Calculated mean nearest-neighbour distance and band gap of crystals of space group Fm-3m

The table below lists the calculated mean nearest-neighbour distance and band gap of 8 crystals of space group Fm-3m. All values were obtained with PBEsol in GPAW.

```
crystal,mean nearest-neighbour distance (Å),band gap (eV)
SnF3,2.031,2.67
Ba2CdNiC6,2.143,0.00
Zr6Al16Co7,2.518,0.00
Ca6SbAsN2,2.580,0.51
Au3Ge,2.835,0.00
Rb2SbBr6,2.916,0.00
Rb2TeBr6,2.940,1.81
Rb2SnI6,3.129,0.00
```

Sorting the crystals by band gap brings no visible order to their mean nearest-neighbour distance.